The values in the following table, the volume per atom and Debye temperature of 8 crystals that contain antimony, were obtained from MACE-MPA-0 calculations in MACE 0.3.16. The mean atomic mass in the table is not a result of the calculations but follows directly from the formula.

| crystal | volume per atom (Å³) | elastic Debye temperature (K) | mean atomic mass (u) |
|---|---|---|---|
| K2TaSbO6 (P4/mmm) | 13.051 | 595 | 47.7 |
| Ni4Sb3S5 (R3) | 17.081 | 350 | 63.4 |
| Al3BSb2As2 (Pmm2) | 23.680 | 290 | 60.6 |
| AlGa2SbAs2 (P3m1) | 25.761 | 269 | 73.0 |
| AlGa2SbN2 (Cm) | 17.973 | 260 | 52.7 |
| BaSr3Sb2O (I4mm) | 32.146 | 234 | 94.2 |
| AlGaInSb3 (Cm) | 31.759 | 221 | 96.1 |
| GaInSbAs (Pmm2) | 29.798 | 218 | 95.3 |

On the whole, the volume per atom is smaller where the Debye temperature is higher, although the rule is not strict. Not every pair fits, however. Compared with GaInSbAs, BaSr3Sb2O has the higher Debye temperature, 234 K against 218 K, and still its volume per atom of 32.146 Å³ is larger than the 29.798 Å³ of GaInSbAs.

If we separate the 4 crystals that contain gallium from the rest, their mean Debye temperature is 242 K, compared with 367 K for the rest. The Debye temperature ranges from 218 K for GaInSbAs up to 595 K for K2TaSbO6.